Ionisation energy and band gap in films with (11-20) faces, calculated values

The table lists the ionisation energy and band gap of 8 films with (11-20) faces, calculated with r2SCAN in VASP. The geometries used here had been relaxed with PBEsol.

```json
[
  {"crystal": "Ge3C(11-20)", "crystal structure": "P3m1", "film": "7.2 Å", "ionisation energy (eV)": 4.5, "band gap (eV)": 0.181},
  {"crystal": "SnPbSe2(11-20)", "crystal structure": "R-3m", "film": "8.5 Å", "ionisation energy (eV)": 4.7, "band gap (eV)": 1.012},
  {"crystal": "Al2GaSb3(11-20)", "crystal structure": "P3m1", "film": "8.7 Å", "ionisation energy (eV)": 5.0, "band gap (eV)": 0.874},
  {"crystal": "MgS2(11-20)", "crystal structure": "R-3m", "film": "5.9 Å", "ionisation energy (eV)": 5.0, "band gap (eV)": 1.468},
  {"crystal": "Ga4InSbAs4(11-20)", "crystal structure": "R3m", "film": "8.3 Å", "ionisation energy (eV)": 5.1, "band gap (eV)": 1.137},
  {"crystal": "Hg5Se4S(11-20)", "crystal structure": "R3m", "film": "8.6 Å", "ionisation energy (eV)": 5.5, "band gap (eV)": 0.836},
  {"crystal": "Si2GeSn(11-20)", "crystal structure": "P3m1", "film": "4.1 Å, H-capped", "ionisation energy (eV)": 5.7, "band gap (eV)": 2.820},
  {"crystal": "LiInO2(11-20)", "crystal structure": "R-3m", "film": "9.5 Å", "ionisation energy (eV)": 5.7, "band gap (eV)": 2.021}
]
```

The band gap and the ionisation energy mostly rise together across the table. MgS2(11-20) runs against this: its band gap is larger than that of Hg5Se4S(11-20) (1.468 eV against 0.836 eV), yet its ionisation energy is lower (5.0 eV against 5.5 eV).